The following table gives the formation energy, volume per atom, density and density of states near the Fermi level of 6 crystals of space group Pmm2, as calculated in the unnamed plane-wave code with PBEsol.

\begin{tabular}{lrrrr}
\hline
crystal & formation energy (eV/atom) & volume per atom (Å³) & density (g/cm³) & DOS within 0.2 eV of the Fermi level (states/eV per atom) \\
\hline
Zr2TaMoSi4 & -0.452 & 16.435 & 7.220 & 0.52 \\
AlGaSbN & -0.173 & 18.198 & 5.303 & 0.31 \\
NbMoN2 & -0.931 & 10.258 & 8.776 & 0.39 \\
Au3Sb & 0.073 & 19.139 & 15.458 & 0.30 \\
Sr2InPS6 & -0.994 & 23.507 & 3.627 & 0.02 \\
Sr2InSbS6 & -0.947 & 25.855 & 3.880 & 0.04 \\
\hline
\end{tabular}

In most cases, a larger volume per atom goes together with a lower density of states near the Fermi level. Compare Zr2TaMoSi4 and NbMoN2: the volume per atom is larger for Zr2TaMoSi4 (16.435 Å³ as opposed to 10.258 Å³), yet the density of states near the Fermi level of Zr2TaMoSi4 is higher, at 0.52 states/eV per atom against 0.39 states/eV per atom. The density of states near the Fermi level ranges from 0.02 states/eV per atom for Sr2InPS6 to 0.52 states/eV per atom for Zr2TaMoSi4.